The table lists 10 crystals of four elements together with their elastic constant C12, mean nearest-neighbour distance, elastic constant C33 and shear modulus. All values were calculated with PET-OMat-S in UPET.

| crystal | structure | C12 (GPa) | mean nearest-neighbour distance (Å) | C33 (GPa) | shear modulus (GPa) |
|---|---|---|---|---|---|
| Mg3Zn2CdSe6 | P3m1 | 37 | 2.548 | 83.6 | 18.14 |
| V2CoNi2Si4 | P3m1 | 133 | 2.347 | 202.0 | 48.63 |
| LaYB8C4 | I4/mmm | 236 | 1.770 | 589.4 | 79.46 |
| NbCrW2As2 | P4mm | 143 | 2.618 | 251.6 | 100.90 |
| Sr2SnBiP2 | P4mm | 39 | 2.708 | 92.3 | 19.94 |
| NiCuTeSe | R3m | 63 | 2.547 | 110.2 | 28.83 |
| BeCu2GeTe4 | I-4 | 40 | 2.516 | 72.0 | 25.27 |
| Sr2HfPbO6 | P4/mmm | 63 | 2.252 | 263.2 | 73.49 |
| HfTaRu4Si4 | P4/mmm | 158 | 2.471 | 318.1 | 64.95 |
| Cr2BiAsO6 | R3 | 120 | 1.992 | 126.2 | 54.42 |

On the whole, a higher elastic constant C12 goes with a higher elastic constant C33 in this table. A few crystals may not follow this. The tendency does not hold everywhere. Take V2CoNi2Si4 and Sr2HfPbO6. The elastic constant C12 of V2CoNi2Si4 is 133 GPa and that of Sr2HfPbO6 is 63 GPa, so V2CoNi2Si4 has the higher elastic constant C12. Even so, the elastic constant C33 of V2CoNi2Si4 is lower than that of Sr2HfPbO6, 202.0 GPa compared with 263.2 GPa. The highest elastic constant C12 in this set belongs to LaYB8C4, and the lowest elastic constant C12 belongs to Mg3Zn2CdSe6. Their values are 236 GPa and 37 GPa.